Computed density and mean nearest-neighbour distance of crystals that contain chromium

We calculated the density and mean nearest-neighbour distance of 13 crystals that contain chromium with MACE-MPA-0. The runs were done in MACE. The table below collects the results. We list the mean atomic mass for reference. It derives from the formula, not from the calculations.

```
crystal      structure  density (g/cm³)  mean nearest-neighbour distance (Å)  mean atomic mass (u)
CrP          rock salt             5.13                                 2.38                  41.5
CrBe2         P6_3/mmc             4.43                                 2.20                  23.3
NbCrC           P4/nmm             7.37                                 2.03                  52.3
La2CrNiO6        Fm-3m             6.77                                 2.09                  48.5
CrFeB2          Pmc2_1             6.65                                 1.94                  32.4
CrMoP2           P-3m1             6.43                                 2.37                  52.5
Cr2CuS4           P2/m             4.13                                 2.40                  42.3
CrAl3O6             R3             4.16                                 1.89                  22.9
Cr2MoSi           Ama2             7.51                                 2.37                  57.0
Cr3Mo3Si2          R32             7.85                                 2.42                  62.5
CrAu4             I4/m            15.87                                 2.88                 168.0
CrN          NiAs type             6.67                                 2.02                  33.0
VCr2       cubic Laves             6.83                                 2.51                  51.6
```

The mean nearest-neighbour distance reaches its maximum of 2.88 Å for CrAu4. Its minimum, 1.89 Å, belongs to CrAl3O6. We observe a positive trend between the mean atomic mass and the mean nearest-neighbour distance. Exceptions may occur. The trend does not hold for NbCrC and CrP. NbCrC has a mean atomic mass of 52.3 u, which is higher than the 41.5 u of CrP. Its mean nearest-neighbour distance of 2.03 Å is still smaller than the 2.38 Å of CrP. With mean atomic masses of 52.3 u and 51.6 u, NbCrC and VCr2 are almost equal in mean atomic mass. Their mean nearest-neighbour distances, 2.03 Å and 2.51 Å, are well apart.